**Results for point defects in crystals that contain aluminium: maximum shift of a host atom and outward shift of the neighbours**

This table holds calculated maximum shift of a host atom and outward shift of the neighbours for 16 point defects in crystals that contain aluminium. The method was MACE-MPA-0, run in MACE 0.3.16.

<table>
<tr><th>crystal</th><th>crystal structure</th><th>defect</th><th>max. shift of a host atom (Å)</th><th>mean outward shift of neighbours (Å)</th></tr>
<tr><td>AlN</td><td>wurtzite</td><td>Al vacancy, +1% biaxial strain in the (0001) plane, cell of 35 atoms</td><td>0.337</td><td>0.24</td></tr>
<tr><td>Al4Bi2O9</td><td>Pbam</td><td>Bi vacancy, cell of 29 atoms</td><td>0.459</td><td>0.22</td></tr>
<tr><td>AlGa2N3</td><td>Cm</td><td>Ga vacancy (site 4 of 4), cell of 23 atoms</td><td>0.201</td><td>0.17</td></tr>
<tr><td>CrAl3O6</td><td>R3</td><td>Al vacancy (site 3 of 3), cell of 39 atoms</td><td>0.192</td><td>0.17</td></tr>
<tr><td>LiAlS2</td><td>P3m1</td><td>S-on-Li antisite, cell of 36 atoms</td><td>0.184</td><td>0.15</td></tr>
<tr><td>AlGaB4N6</td><td>P3m1</td><td>N vacancy (site 3 of 6), cell of 47 atoms</td><td>0.622</td><td>0.15</td></tr>
<tr><td>Sr2AlSbO6</td><td>Fm-3m</td><td>Sr vacancy, cell of 39 atoms</td><td>0.105</td><td>0.10</td></tr>
<tr><td>BaAlAgH6</td><td>F-43m</td><td>Ag vacancy, cell of 35 atoms</td><td>0.128</td><td>0.10</td></tr>
<tr><td>AlGa7P8</td><td>P3m1</td><td>Al-on-P antisite (site 1 of 8), cell of 48 atoms</td><td>0.060</td><td>0.06</td></tr>
<tr><td>ScAlIn2N4</td><td>R-3m</td><td>In-on-Sc antisite, cell of 32 atoms</td><td>0.046</td><td>0.04</td></tr>
<tr><td>Al5CuWMo</td><td>P4/mmm</td><td>Cu vacancy, cell of 31 atoms</td><td>0.019</td><td>-0.01</td></tr>
<tr><td>Zn2AlGa3O8</td><td>R-3m</td><td>O vacancy (next to 1 Al, 2 Ga and 1 Zn), cell of 27 atoms</td><td>0.360</td><td>-0.05</td></tr>
<tr><td>AlIn3O6</td><td>R3</td><td>O vacancy (site 1 of 2), cell of 39 atoms</td><td>0.466</td><td>-0.07</td></tr>
<tr><td>Al5As4P</td><td>Cm</td><td>P-on-As antisite (site 4 of 4), cell of 30 atoms</td><td>0.075</td><td>-0.07</td></tr>
<tr><td>Al2SiO5</td><td>P-1</td><td>O vacancy (site 3 of 10), cell of 31 atoms</td><td>0.227</td><td>-0.17</td></tr>
<tr><td>Al5As2P3</td><td>R3m</td><td>Al vacancy (site 3 of 5), cell of 29 atoms</td><td>0.592</td><td>-0.33</td></tr>
</table>

In outward shift of the neighbours, the Al vacancy in AlN leads the table with 0.24 Å. The Al vacancy in Al5As2P3 comes last with -0.33 Å. The table shows no clear relation between the outward shift of the neighbours and the maximum shift of a host atom. Of the crystals listed, 3 contain phosphorus. Their outward shift of the neighbours averages -0.11 Å, against 0.08 Å for the others.